### Films that contain sulfur: electron affinity, ionisation energy and band gap

Ran 9 films that contain sulfur in GPAW with local orbitals with PBEsol. The table lists the resulting electron affinity, ionisation energy and band gap. Crystal structures: relaxed with r2SCAN first. The values here were calculated on those.

| crystal | crystal structure | film | electron affinity (eV) | ionisation energy (eV) | band gap (eV) |
|---|---|---|---|---|---|
| ZrHfS4(100) | I-4m2 | 10.1 Å | 5.287 | 6.088 | 0.801 |
| Zn2BeS3(11-20) | P3m1 | 5.5 Å | 3.638 | 6.251 | 2.613 |
| Cd2SeS(100) | Pmn2_1 | 4.2 Å | 3.718 | 5.903 | 2.185 |
| Cd3SeS2(010) | Imm2 | 12.6 Å | 4.624 | 5.855 | 1.231 |
| CdS(10-10) | wurtzite | 10.7 Å | 4.598 | 6.038 | 1.440 |
| HfTiS4(010) | Cmmm | 8.4 Å | 5.934 | 6.204 | 0.270 |
| Pb3Se2S(11-20) | P-3m1 | 8.5 Å | 3.357 | 4.471 | 1.114 |
| BaMoS4(001) | I4_1/a | 16.2 Å | 4.709 | 5.758 | 1.050 |
| ZnGa2S4(101) | I-42m | 14.0 Å | 4.329 | 6.241 | 1.912 |

For band gap, Zn2BeS3(11-20) is at the top with 2.613 eV and HfTiS4(010) at the bottom with 0.270 eV. As electron affinity goes up, band gap mostly goes down. A few rows do not fit. Compare ZnGa2S4(101) and Pb3Se2S(11-20). ZnGa2S4(101) has the larger electron affinity, 4.329 eV against 3.357 eV. But its band gap is larger, 1.912 eV against 1.114 eV.